# Computed maximum atomic spin moment and gap between filled and empty levels in point defects in crystals that contain selenium

The following table gives the maximum atomic spin moment and gap between filled and empty levels of 12 point defects in crystals that contain selenium. Every value in it was calculated with r2SCAN+D3(BJ) in VASP.

| crystal | crystal structure | defect | max. spin moment of an atom (μB) | gap between filled and empty levels (eV) |
|---|---|---|---|---|
| WMoTe2Se2 | P3m1 | Sc-doped, cell of 24 atoms | 0.213 | 0.00 |
| WMoSe2S2 | P-6m2 | 25% Fe | 2.479 | 0.00 |
| WMo3Se3S5 | Pm | Fe-doped, cell of 24 atoms | 2.387 | 0.05 |
| ZrHf2SeS5 | P3m1 | 12.5% V | 1.463 | 0.00 |
| GaIn3TeSe3 | P3m1 | close pair of Si dopants, cell of 32 atoms | 0.006 | 0.03 |
| ZrSnSe2S2 | P3m1 | V-doped, cell of 24 atoms | 1.213 | 0.00 |
| GaInSeS | R3m | I-doped, cell of 32 atoms | 0.080 | 0.00 |
| WSeS | P3m1 | Cl-doped, cell of 36 atoms | 0.208 | 0.00 |
| Mo2SeS3 | Imm2 | Fe-doped, cell of 24 atoms | 2.416 | 0.00 |
| MoSeS | P-3m1 | 8.33% Sb | 0.141 | 0.00 |
| BiSbTeSe2 | R3m | 14.3% Ti | 0.828 | 0.00 |
| BiSeI | Pnma | S-doped, cell of 24 atoms | 0.447 | 0.40 |

Of the crystals in the table, WMoSe2S2 with 25% Fe has the largest maximum atomic spin moment (2.479 μB) and GaIn3TeSe3 (close pair of Si dopants) the smallest (0.006 μB). Here maximum atomic spin moment and gap between filled and empty levels do not follow each other in any obvious way. The mean maximum atomic spin moment is 1.298 μB for the 8 crystals that contain sulfur and 0.373 μB for all others.